This table brings together the minimum direct gap, ionisation energy and mean nearest-neighbour distance of 9 films that contain cadmium. The numbers come from calculations with r2SCAN+rVV10 in the unnamed plane-wave code.

```
crystal,crystal structure,film,minimum direct gap (eV),ionisation energy (eV),mean nearest-neighbour distance (Å)
CdSO4(100),Pmn2_1,13.0 Å,4.1,7.916,1.601
CdO(001),P4_2/mnm,5.4 Å,0.7,5.612,2.135
BeCdSn2P4(100),I-4,14.2 Å,0.3,4.901,2.313
BeCdTeSe(11-20),P3m1,12.5 Å,2.0,5.741,2.356
MgCdS2(11-20),P3m1,10.2 Å,2.8,6.489,2.431
CdS(11-20),wurtzite,10.3 Å,2.2,6.340,2.492
CdPbSeS(11-20),R3m,4.2 Å,2.0,5.305,2.575
CdPbTe2(11-20),R-3m,11.2 Å,0.4,4.757,2.948
Ba4CdHgSn2(10-10),R-3m,3.5 Å,0.6,2.589,3.358
```

Sorting the table by minimum direct gap shows that the ionisation energy mostly increases along with it, in the sense that a larger minimum direct gap tends to go with a higher ionisation energy. Not every crystal fits, though. Ba4CdHgSn2(10-10) has a minimum direct gap of 0.6 eV against 0.3 eV for BeCdSn2P4(100), but its ionisation energy, at 2.589 eV, is lower than the 4.901 eV of BeCdSn2P4(100). Of all the crystals, 4 contain sulfur. Their mean ionisation energy is 6.513 eV, against 4.720 eV for the remaining ones. The ionisation energy spans from 2.589 eV for Ba4CdHgSn2(10-10) up to 7.916 eV for CdSO4(100).